For 7 crystals of space group Fm-3m, the following table gives the mean nearest-neighbour distance and elastic constant C44 as calculated with PBEsol in Quantum ESPRESSO 7.5.

```
crystal	mean nearest-neighbour distance (Å)	C44 (GPa)
KLaTi2O6	2.1011	108.2
BaNb2PbO6	2.1978	43.9
Ag2SiF6	1.9294	9.3
K3Sb	3.6136	16.3
Ca3Ga	3.3556	21.1
Cs2LiAlH6	2.0875	30.6
AlRh7	2.6724	197.4
```

Comparing the mean nearest-neighbour distance with the elastic constant C44, we see no consistent pattern in this table.